## Computed band gap and volume per atom for a set of crystals that contain hydrogen

The table lists 14 crystals that contain hydrogen with their band gap and volume per atom, calculated with PBEsol in VASP. The mean atomic mass requires no calculation beyond the formula.

| crystal | mean atomic mass (u) | band gap (eV) | volume per atom (Å³) |
|---|---|---|---|
| AlHO2 (R3m) | 15.00 | 5.803 | 7.760 |
| SrHBr (P4/nmm) | 56.18 | 3.445 | 20.878 |
| LiH2N (Fddd) | 5.74 | 3.254 | 7.648 |
| NaLi3H4 (Pm-3m) | 5.98 | 3.254 | 9.584 |
| K6HS2Cl (C2) | 33.52 | 2.227 | 37.446 |
| MgAgHBr2 (Pmmm) | 58.60 | 1.899 | 19.494 |
| Ba2HN (R-3m) | 72.42 | 0.912 | 22.988 |
| GaBiH6 (Fm-3m) | 35.59 | 0.000 | 13.884 |
| Co3NiH4 (Pm-3m) | 29.94 | 0.000 | 6.102 |
| KAuH2O2 (Pm) | 45.01 | 0.000 | 12.838 |
| VGeH (P-6m2) | 41.53 | 0.000 | 10.251 |
| La2CeH9 (P-3m1) | 35.58 | 0.000 | 10.133 |
| AlBiH6 (Fm-3m) | 30.25 | 0.000 | 14.188 |
| CrH2 (fluorite) | 18.00 | 0.000 | 5.512 |

K6HS2Cl has the largest volume per atom (37.446 Å³) and CrH2 the smallest volume per atom (5.512 Å³). The mean atomic mass and the volume per atom tend to increase together. KAuH2O2 and K6HS2Cl run against this. KAuH2O2 has the higher mean atomic mass (45.01 u against 33.52 u), but its volume per atom, 12.838 Å³, is smaller than the 37.446 Å³ of K6HS2Cl.